We computed the effective electron mass and minimum direct gap of 7 crystals that contain tantalum with RPBE in SIESTA. The values are listed below.

```
crystal    structure  electron mass (mₑ)  minimum direct gap (eV)
TaNbTl6O8       Amm2               0.632                    1.368
TaPb2BiS6       C2/m               0.273                    0.710
K2TaNbO6         R3m               0.790                    2.398
NaTaO3           R-3               2.207                    4.671
Na2TaNbO6         R3               0.729                    2.547
Cs2TaNbO6     P4/mmm               0.414                    1.341
KTaO3            R-3               3.056                    4.570
```

At the two ends of the range in minimum direct gap are NaTaO3, with 4.671 eV, and TaPb2BiS6, with 0.710 eV. In most cases, a larger minimum direct gap goes together with a larger effective electron mass. A comparison of NaTaO3 with KTaO3 runs against this tendency: NaTaO3 has a larger minimum direct gap (4.671 eV against 4.570 eV), and yet its effective electron mass, 2.207 mₑ, is smaller than the 3.056 mₑ of KTaO3. For the 4 crystals that contain niobium, the mean minimum direct gap comes to 1.913 eV. The other crystals give a mean of 3.317 eV.